Listed below are 6 crystals that contain gallium with their longitudinal speed of sound, Poisson's ratio and estimated Vickers hardness, all calculated in GPAW with PW91.

| crystal | longitudinal speed of sound (km/s) | Poisson's ratio | estimated Vickers hardness (GPa) |
|---|---|---|---|
| GaSb (zinc blende) | 3.99 | 0.2396 | 4.38 |
| GaAs (zinc blende) | 4.80 | 0.2373 | 6.03 |
| Ga3AlAs4 (P-43m) | 5.03 | 0.2423 | 6.07 |
| GaAl3As4 (P-43m) | 5.52 | 0.2499 | 6.07 |
| GaP (zinc blende) | 6.08 | 0.2419 | 7.47 |
| GaN (wurtzite) | 7.44 | 0.2722 | 15.03 |

A higher estimated Vickers hardness mostly goes with a higher longitudinal speed of sound. At 15.03 GPa, the estimated Vickers hardness of GaN is the highest in the table. That of GaSb, at 4.38 GPa, is the lowest. The series GaP 7.47 GPa, GaAs 6.03 GPa, GaSb 4.38 GPa changes a single element down its group, and the estimated Vickers hardness decreases throughout.